Bulk modulus, elastic constant C33 and Debye temperature of crystals of two elements

Below are bulk modulus, elastic constant C33 and Debye temperature for 12 crystals of two elements. All numbers come from PET-OMAD-S calculations run in UPET.

| crystal | structure | bulk modulus (GPa) | C33 (GPa) | elastic Debye temperature (K) |
|---|---|---|---|---|
| Bi4Te3 | R-3m | 35.02 | 50 | 138.8 |
| K3As | P6_3/mmc | 13.37 | 30 | 173.3 |
| PtTe2 | CdI2 type | 62.95 | 52 | 175.6 |
| Sr2Bi | I4/mmm | 25.85 | 71 | 184.2 |
| Ge11Pb | P3m1 | 56.70 | 119 | 266.8 |
| Pt5Mo | P-62m | 275.38 | 426 | 270.9 |
| CuRh3 | P-6m2 | 249.26 | 400 | 439.7 |
| Al2Os | I4/mmm | 185.95 | 305 | 479.1 |
| HfN | NiAs type | 248.31 | 485 | 483.9 |
| IrRu | P4/mmm | 344.91 | 625 | 520.5 |
| Ge3N4 | P6_3/m | 183.94 | 396 | 556.3 |
| SiC | P-6m2 | 191.22 | 533 | 988.9 |

Between Bi4Te3 (138.8 K) and SiC (988.9 K) lies the whole spread of Debye temperature in this table. Crystals with a higher Debye temperature mostly have a higher elastic constant C33 as well, though not in every case. Not every pair fits. Al2Os has 479.1 K for the Debye temperature and Pt5Mo has 270.9 K, but the elastic constant C33 of Al2Os (305 GPa) is lower than that of Pt5Mo (426 GPa). With Debye temperatures of 266.8 K and 270.9 K, Ge11Pb and Pt5Mo are close, but their elastic constants C33 of 119 GPa and 426 GPa are not.